Computed values: density, formation energy, band gap and mean nearest-neighbour distance of crystals that contain yttrium

Each row is one of 15 crystals that contain yttrium. The density, formation energy, band gap and mean nearest-neighbour distance come from calculations with PBE. The program was CP2K.

```json
[
  {"crystal": "YNiC2", "structure": "Amm2", "density (g/cm³)": 5.809, "formation energy (eV/atom)": -0.40, "band gap (eV)": 0.00, "mean nearest-neighbour distance (Å)": 1.83},
  {"crystal": "YGa5Co", "structure": "P4/mmm", "density (g/cm³)": 6.715, "formation energy (eV/atom)": -0.46, "band gap (eV)": 0.00, "mean nearest-neighbour distance (Å)": 2.63},
  {"crystal": "YB2C2", "structure": "P4/mbm", "density (g/cm³)": 4.362, "formation energy (eV/atom)": -0.49, "band gap (eV)": 0.00, "mean nearest-neighbour distance (Å)": 1.75},
  {"crystal": "YCd4SbS4", "structure": "P4/mmm", "density (g/cm³)": 5.118, "formation energy (eV/atom)": -0.64, "band gap (eV)": 0.00, "mean nearest-neighbour distance (Å)": 2.75},
  {"crystal": "YCd4SbS3O", "structure": "Pmmm", "density (g/cm³)": 5.336, "formation energy (eV/atom)": -0.72, "band gap (eV)": 0.00, "mean nearest-neighbour distance (Å)": 2.55},
  {"crystal": "YGe", "structure": "Cmcm", "density (g/cm³)": 5.805, "formation energy (eV/atom)": -0.90, "band gap (eV)": 0.00, "mean nearest-neighbour distance (Å)": 2.85},
  {"crystal": "YP", "structure": "P6_3/mmc", "density (g/cm³)": 3.558, "formation energy (eV/atom)": -1.47, "band gap (eV)": 0.00, "mean nearest-neighbour distance (Å)": 2.77},
  {"crystal": "YPb2BiO6", "structure": "Fm-3m", "density (g/cm³)": 8.380, "formation energy (eV/atom)": -1.53, "band gap (eV)": 1.84, "mean nearest-neighbour distance (Å)": 2.31},
  {"crystal": "Na3YCl6", "structure": "Fm-3m", "density (g/cm³)": 2.075, "formation energy (eV/atom)": -1.95, "band gap (eV)": 3.86, "mean nearest-neighbour distance (Å)": 2.84},
  {"crystal": "LuYS3", "structure": "R32", "density (g/cm³)": 4.854, "formation energy (eV/atom)": -2.11, "band gap (eV)": 2.44, "mean nearest-neighbour distance (Å)": 2.68},
  {"crystal": "YV2InO8", "structure": "I-4", "density (g/cm³)": 5.073, "formation energy (eV/atom)": -2.48, "band gap (eV)": 1.88, "mean nearest-neighbour distance (Å)": 1.84},
  {"crystal": "Y2VGaO7", "structure": "Cm", "density (g/cm³)": 4.171, "formation energy (eV/atom)": -2.85, "band gap (eV)": 2.85, "mean nearest-neighbour distance (Å)": 1.86},
  {"crystal": "LuYV2O8", "structure": "I-4", "density (g/cm³)": 5.755, "formation energy (eV/atom)": -2.97, "band gap (eV)": 2.59, "mean nearest-neighbour distance (Å)": 1.84},
  {"crystal": "Y2SO2", "structure": "P-3m1", "density (g/cm³)": 4.850, "formation energy (eV/atom)": -3.24, "band gap (eV)": 3.00, "mean nearest-neighbour distance (Å)": 2.39},
  {"crystal": "LiYF4", "structure": "R-3m", "density (g/cm³)": 3.588, "formation energy (eV/atom)": -3.60, "band gap (eV)": 6.81, "mean nearest-neighbour distance (Å)": 2.25}
]
```

YGe has the largest mean nearest-neighbour distance in the table, at 2.85 Å. YB2C2 has the smallest mean nearest-neighbour distance, at 1.75 Å. There is no clear link between density and mean nearest-neighbour distance in this table. A near match in density (5.809 g/cm³ for YNiC2, 5.805 g/cm³ for YGe) does not mean a near match in mean nearest-neighbour distance. Here it is 1.83 Å against 2.85 Å. A calculation cannot show that a crystal can be made. Some of those listed exist only on paper.